### Mean nearest-neighbour distance, Debye temperature and shear modulus of crystals that contain gallium

This table holds calculated mean nearest-neighbour distance, Debye temperature and shear modulus for 13 crystals that contain gallium. The method was PET-MAD-S 1.6, and the program was UPET.

| crystal | structure | mean nearest-neighbour distance (Å) | elastic Debye temperature (K) | shear modulus (GPa) |
|---|---|---|---|---|
| Sc3GaIn2N6 | Cm | 2.059 | 385.5 | 39.4 |
| Ga7AsP6 | R3m | 2.364 | 402.3 | 48.1 |
| Ga2In2SbP3 | Pm | 2.462 | 292.5 | 32.3 |
| AlGaRh2 | R-3m | 2.572 | 427.0 | 87.5 |
| V2GaInO8 | P-1 | 1.806 | 527.3 | 66.0 |
| GaSb | Cmcm | 2.759 | 211.0 | 22.5 |
| LiGa2 | fluorite | 2.543 | 185.9 | 9.6 |
| AlGaPN | Pc | 2.039 | 544.4 | 64.2 |
| Al2GaBiAs2 | I-4m2 | 2.524 | 288.2 | 34.4 |
| GaInP2 | P3m1 | 2.412 | 341.2 | 38.2 |
| GaInN2 | P4/mmm | 2.230 | 581.9 | 122.3 |
| AlGaCu2Te4 | Pc | 2.591 | 225.7 | 23.2 |
| Ga3In2P5 | R3m | 2.406 | 357.4 | 40.8 |

GaInN2 has the highest Debye temperature in the table, 581.9 K. The lowest belongs to LiGa2, with 185.9 K. Shear modulus and Debye temperature tend to rise together in this table. AlGaRh2 and AlGaPN go against this tendency. The shear modulus of AlGaRh2 is 87.5 GPa and that of AlGaPN is 64.2 GPa, but the Debye temperature of AlGaRh2, 427.0 K, is lower than that of AlGaPN, 544.4 K.